Crystals of space group R3m that contain phosphorus: calculated density, formation energy and volume per atom

This table covers 10 crystals of space group R3m that contain phosphorus. The columns give density, formation energy and volume per atom, calculated with PBE using SIESTA.

| crystal | density (g/cm³) | formation energy (eV/atom) | volume per atom (Å³) |
|---|---|---|---|
| InB3Sb2P2 | 4.99 | 0.2059 | 18.846 |
| ZnPbAsP | 5.85 | 0.0802 | 26.871 |
| ZnSnAsP | 4.75 | −0.0644 | 25.329 |
| Al3Sb2As3P2 | 3.75 | −0.1142 | 27.071 |
| In2B5P7 | 3.83 | −0.1282 | 15.492 |
| MgIrP2 | 5.46 | −0.1333 | 21.166 |
| In7As2P5 | 4.73 | −0.2418 | 27.814 |
| Al2SbP | 3.35 | −0.3249 | 25.634 |
| Al2AsP | 2.95 | −0.5655 | 22.484 |
| CaMg2P2O8 | 3.30 | −2.4709 | 10.788 |

As a tendency, a higher formation energy goes with a higher density. ZnSnAsP and MgIrP2 go against the tendency. The formation energy is higher for ZnSnAsP, at −0.0644 eV/atom against −0.1333 eV/atom. Its density is still lower, at 4.75 g/cm³ against 5.46 g/cm³.

Al3Sb2As3P2 likewise runs against the tendency when compared with In7As2P5. The formation energy of Al3Sb2As3P2 is −0.1142 eV/atom, which is higher than the −0.2418 eV/atom of In7As2P5. Its density, however, is 3.75 g/cm³ and thus lower than 4.73 g/cm³. The highest formation energy belongs to InB3Sb2P2. The lowest belongs to CaMg2P2O8.